# Calculated values: minimum direct gaps of crystals that contain silicon

The following 12 crystals that contain silicon are shown with minimum direct gaps. The calculations used HSE06@PBE and were run in GPAW. The crystal structures used here were relaxed beforehand with r2SCAN. The mean atomic mass is fixed by the formula. It is not an output of the calculations.

| crystal | minimum direct gap (eV) | mean atomic mass (u) |
|---|---|---|
| Si2CO6 (C222) | 8.129 | 18.2 |
| Mg2SiO4 (P-3m1) | 6.709 | 20.1 |
| SiGeO4 (Pc) | 6.348 | 27.5 |
| Si3GeO8 (C2/m) | 6.058 | 23.7 |
| HfZn2SiO6 (P2_1/c) | 5.233 | 43.3 |
| Si3SnO8 (P2/m) | 5.096 | 27.6 |
| Si2SnCO8 (Imm2) | 4.389 | 26.2 |
| Si3Ge (R3m) | 1.763 | 39.2 |
| SrAlSiH (P3m1) | 1.711 | 35.9 |
| Si2Ge2Sn (Cm) | 1.093 | 64.0 |
| Si3Sn (Cmcm) | 0.989 | 50.7 |
| Si2Sn (P3m1) | 0.605 | 58.3 |

Where the minimum direct gap is larger, the mean atomic mass is mostly lower. Not every pair fits. For HfZn2SiO6 the minimum direct gap is 5.233 eV, for Si2SnCO8 it is 4.389 eV, so HfZn2SiO6 has the larger minimum direct gap. Its mean atomic mass, 43.3 u, is still higher than that of Si2SnCO8, 26.2 u. The minimum direct gap ranges from 0.605 eV for Si2Sn to 8.129 eV for Si2CO6. Averaged over the 7 crystals that contain oxygen, the minimum direct gap is 5.995 eV. For the others it is 1.232 eV.